Listed here are 13 crystals that contain oxygen together with their band gap and cohesive energy. The values were computed with LDA in the unnamed plane-wave code.

| crystal | band gap (eV) | cohesive energy (eV/atom) |
|---|---|---|
| MgO2H2 (P-3m1) | 4.7 | 4.88 |
| ScOF (P2_1/c) | 4.5 | 7.57 |
| ScAlMgO4 (R3m) | 4.5 | 7.15 |
| BaScO2F (P4/mmm) | 3.1 | 7.04 |
| Ta2O5 (C2/m) | 3.1 | 8.42 |
| PbZrO3 (Amm2) | 2.6 | 7.28 |
| TiO2 (P2_1/c) | 2.2 | 8.10 |
| Ta2O5 (Cmmm) | 2.1 | 8.60 |
| Ta2O5 (Pbam) | 2.1 | 8.60 |
| TiOF2 (P4_2/mmc) | 2.0 | 6.84 |
| Ba2TiO4 (P4/mmm) | 2.0 | 6.97 |
| NaNbO3 (Pm-3m) | 1.7 | 7.01 |
| InGaZnO4 (R3m) | 1.3 | 5.32 |

Although BaScO2F and NaNbO3 are close in cohesive energy, at 7.04 eV/atom and 7.01 eV/atom, their band gap is 3.1 eV and 1.7 eV respectively. The values of the cohesive energy and of the band gap appear unrelated in this table. A mean cohesive energy of 8.54 eV/atom is found for the 3 crystals that contain tantalum, and one of 6.82 eV/atom for the others.